**Calculated minimum direct gap and ionisation energy of films with (010) faces**

The table collects calculated minimum direct gap and ionisation energy for 15 films with (010) faces. The method was HSE06@PBE, and the program GPAW 26.7.0. All structures had first been relaxed with PBE, and the calculations were then done on them.

```
crystal,crystal structure,film,minimum direct gap (eV),ionisation energy (eV)
AlBN2(010),Cm,4.0 Å,2.479,5.7
MgZn2CdO4(010),Cm,5.1 Å,3.030,7.1
ZrO2(010),Pca2_1,15.3 Å,5.146,8.2
Al2GaSb3(010),Imm2,13.2 Å,1.585,5.0
Ga2S3(010),Cc,6.6 Å,3.058,6.8
Al2GaInP4(010),Cm,9.9 Å,2.082,5.9
HfO2(010),Pca2_1,15.2 Å,5.340,8.2
MgSiN2(010),Pna2_1,13.0 Å,4.473,6.4
ZrHfO4(010),Pmmn,7.2 Å,5.524,7.2
BaS2(010),C2/c,9.6 Å,2.763,5.0
SiGeN2O(010),Cc,5.7 Å,3.343,7.2
Al2GaIn2P5(010),Cm,4.0 Å,2.839,6.1
Ca4LiGaAs4(010),Cm,8.5 Å,1.001,4.1
K2NaAlAs2(010),Ibam,15.1 Å,1.532,2.4
GeSnO4(010),P2_1/c,7.0 Å,3.236,9.4
```

The highest ionisation energy in the table belongs to GeSnO4(010), at 9.4 eV, and the lowest to K2NaAlAs2(010), at 2.4 eV. By and large, minimum direct gap and ionisation energy rise together in this table, with a larger minimum direct gap usually meaning a higher ionisation energy. An exception is ZrHfO4(010): its minimum direct gap is larger than that of GeSnO4(010) (5.524 eV against 3.236 eV), yet its ionisation energy is lower (7.2 eV against 9.4 eV). Averaged over the 6 crystals that contain oxygen, the ionisation energy is 7.9 eV. Over the remaining crystals it is 5.3 eV.